Calculated minimum optical phonon frequency and volume per atom of crystals of space group I4/mmm

None of the numbers below were measured. The minimum optical phonon frequency and volume per atom of these 7 crystals of space group I4/mmm were calculated with rVV10 in the unnamed code. One property here is not a result of the calculations at all: the mean atomic mass follows from the formula alone.

| crystal | min. optical phonon at Γ (cm⁻¹) | volume per atom (Å³) | mean atomic mass (u) |
|---|---|---|---|
| ZnPb2Br6 | −51.46 | 29.09 | 107 |
| Ti2CS2 | 138.02 | 17.94 | 34 |
| Au5HCl4 | −525.91 | 24.35 | 113 |
| Tl4BiSb3 | −83.06 | 31.51 | 174 |
| Au5HI4 | −648.01 | 31.87 | 149 |
| ZnPb2F6 | −47.07 | 14.21 | 66 |
| Au5HBr4 | −537.86 | 27.46 | 131 |

Au5HI4 has the largest volume per atom in the table, at 31.87 Å³, and ZnPb2F6 the smallest, at 14.21 Å³. Crystals with a higher mean atomic mass tend to have a larger volume per atom as well, though not in every case. Au5HCl4 and ZnPb2Br6 go against this trend. Au5HCl4 has the higher mean atomic mass (113 u against 107 u), yet its volume per atom is smaller, at 24.35 Å³ against 29.09 Å³. Down the group, the volume per atom climbs steadily: Au5HCl4 24.35 Å³, Au5HBr4 27.46 Å³, Au5HI4 31.87 Å³. Imaginary phonon frequencies are written as negative values in the table below. Any such value is a sign that the structure cannot stay stable in this form.